**Calculated maximum atomic orbital moment and net spin moment per atom of crystals of space group I4/mmm that contain oxygen**

Calculations with PBEsol+SOC in VASP were carried out for 9 crystals of space group I4/mmm that contain oxygen. The resulting maximum atomic orbital moment and net spin moment per atom are summarized in the table. Prior to these calculations, the structures were relaxed with PBEsol. It should be kept in mind that the mean atomic mass follows from the formula and is not a calculated result.

```
crystal     mean atomic mass (u)  max. orbital moment of an atom (μB)  net moment per atom (μB)
Nd2MnO4                     58.2                                 2.27                      1.29
Ce2CuO4                     58.3                                 0.41                      0.18
Nd2NiO4                     58.7                                 2.08                      0.74
Nd2CuO4                     59.4                                 2.17                      0.79
Gd2CuO4                     63.1                                 0.02                      1.98
Ca2Eu2As2O                  78.6                                 0.28                      1.99
Gd2SbO2                     93.7                                 0.03                      2.77
Eu4As2O                    110.5                                 0.30                      3.97
Gd2BiO2                    111.1                                 0.04                      2.77
```

Crystals with a larger net spin moment per atom tend to have a higher mean atomic mass as well. The tendency does not hold for Nd2MnO4 and Nd2NiO4. With a net spin moment per atom of 1.29 μB, Nd2MnO4 exceeds Nd2NiO4 (0.74 μB), but its mean atomic mass, 58.2 u, is lower than that of Nd2NiO4, 58.7 u. The net spin moment per atom is largest for Eu4As2O (3.97 μB) and smallest for Ce2CuO4 (0.18 μB).